### Computed formation energy, volume per atom and density for a set of crystals that contain tin

We calculate the formation energy, volume per atom and density of 11 crystals that contain tin with PET-OMAD-S, using UPET 0.3.1, and collect the results in the table below.

```
crystal             formation energy (eV/atom)  volume per atom (Å³)  density (g/cm³)
Cs4SnTe2S2 (Cmm2)                        -0.90                42.819            4.178
La2SnS2N2 (P-6m2)                        -0.83                20.120            5.761
Sn4TeSeS2 (Pmmm)                         -0.37                26.314            5.881
HfSn5N8 (F-43m)                          -0.22                13.181            7.956
SnSe (zinc blende)                       -0.13                36.650            4.478
CuAuSn2 (P312)                           -0.12                20.441           10.112
MgAgHgSn (F-43m)                         -0.07                20.882            8.976
Ge2SnN4 (P2_1/m)                         -0.03                13.736            5.526
Si5Ge6Sn (Pm)                             0.04                22.288            4.314
Ge7Sn5 (P3)                               0.05                27.527            5.540
GeSn2Pb2 (Imm2)                           0.17                34.782            6.917
```

In this table the formation energy does not follow the density in any clear way. The formation energy is highest for GeSn2Pb2, at 0.17 eV/atom, and lowest for Cs4SnTe2S2, at -0.90 eV/atom.